Computed net spin moment per atom and formation energy, crystals that contain nickel

Calculated values of net spin moment per atom and formation energy follow for 8 crystals that contain nickel. Method: PBE. Program: VASP 6.6.1. Mean atomic mass is not a calculated result. It follows from the formula.

```
crystal              net moment per atom (μB)  mean atomic mass (u)  formation energy (eV/atom)
K4Ni7Ge2 (R-3m)                          0.15                    55                        0.25
Mg2NiCu (P6_3mc)                         0.00                    43                       -0.10
Lu4CdNi (F-43m)                          0.00                   145                       -0.33
LuAl2Ni3 (P6/mmm)                        0.00                    68                       -0.60
CaNi12B6 (R-3m)                          0.00                    43                       -0.35
Fe4CoNi2Cu (P4/mmm)                      1.65                    58                        0.02
Ca3NiPd6P4 (C2/m)                        0.00                    67                       -0.79
LiGa4Ni (I4/mcm)                         0.00                    57                       -0.24
```

At the top of the range in formation energy stands K4Ni7Ge2, with 0.25 eV/atom. At the bottom stands Ca3NiPd6P4, with -0.79 eV/atom. The tendency is for the net spin moment per atom to be larger in crystals whose formation energy is higher. K4Ni7Ge2 goes against this. Its formation energy is higher than that of Fe4CoNi2Cu (0.25 eV/atom against 0.02 eV/atom), yet its net spin moment per atom is smaller (0.15 μB against 1.65 μB).